Calculated maximum atomic spin moments of crystals of space group Cmmm

The table below gives maximum atomic spin moments for 12 crystals of space group Cmmm, calculated with r2SCAN using the unnamed code. Before these calculations, all structures had been relaxed with PBEsol. No calculation went into the mean atomic mass. It is derived from the formula of each crystal.

```json
[
  {"crystal": "Fe4TeSeO12", "max. spin moment of an atom (μB)": 2.6, "mean atomic mass (u)": 34.6},
  {"crystal": "NbVO4", "max. spin moment of an atom (μB)": 1.3, "mean atomic mass (u)": 34.6},
  {"crystal": "NbFeO4", "max. spin moment of an atom (μB)": 3.9, "mean atomic mass (u)": 35.5},
  {"crystal": "FeTeO4", "max. spin moment of an atom (μB)": 3.8, "mean atomic mass (u)": 41.2},
  {"crystal": "NbRuO4", "max. spin moment of an atom (μB)": 0.6, "mean atomic mass (u)": 43.0},
  {"crystal": "Zr3VN4", "max. spin moment of an atom (μB)": 1.7, "mean atomic mass (u)": 47.6},
  {"crystal": "Fe2SeO", "max. spin moment of an atom (μB)": 2.9, "mean atomic mass (u)": 51.7},
  {"crystal": "Fe5Ni", "max. spin moment of an atom (μB)": 2.8, "mean atomic mass (u)": 56.3},
  {"crystal": "Y2AlGaCo8", "max. spin moment of an atom (μB)": 1.7, "mean atomic mass (u)": 62.2},
  {"crystal": "CoNiPd2", "max. spin moment of an atom (μB)": 2.2, "mean atomic mass (u)": 82.6},
  {"crystal": "FeCoPt2", "max. spin moment of an atom (μB)": 3.3, "mean atomic mass (u)": 126.2},
  {"crystal": "CoNiPt2", "max. spin moment of an atom (μB)": 2.2, "mean atomic mass (u)": 126.9}
]
```

In this table the maximum atomic spin moment and the mean atomic mass show no clear relation. NbFeO4 has the largest maximum atomic spin moment in the table, at 3.9 μB. The smallest maximum atomic spin moment belongs to NbRuO4, at 0.6 μB.